For 14 crystals that contain carbon, mean nearest-neighbour distance and density were calculated with PBEsol in VASP, and the table gives the results.

```
crystal       structure  mean nearest-neighbour distance (Å)  density (g/cm³)
Na2SnPCO7        P2_1/m                                 1.64              3.2
CaPCN               R3m                                 1.66              2.1
HfSi3C4            P3m1                                 1.92              5.5
Al2Au2C3            R3m                                 2.01              8.7
Cd2Co3Ni3C2       P-4m2                                 2.05              9.2
Li2AlGaC2         P-4m2                                 2.12              3.8
NbSiGe2Sn2C2       P3m1                                 2.15              5.9
Ti3C2F            P-4m2                                 2.17              4.6
Nb3CN               R3m                                 2.17              8.1
ZrTaC2           P4/nmm                                 2.22             10.4
Zr2TaNbC2N2          Pm                                 2.22              9.2
Zr4Hf2CO5          P3m1                                 2.25              9.6
Zr3HfNbC3N2        Imm2                                 2.26              8.5
Zr3Hf3C4N2         P321                                 2.29             10.1
```

As a rule, though not in every case, the crystals with a higher density also have a larger mean nearest-neighbour distance. Al2Au2C3 and Ti3C2F go against this tendency. The density of Al2Au2C3 is 8.7 g/cm³ and that of Ti3C2F is 4.6 g/cm³, but the mean nearest-neighbour distance of Al2Au2C3, 2.01 Å, is smaller than that of Ti3C2F, 2.17 Å.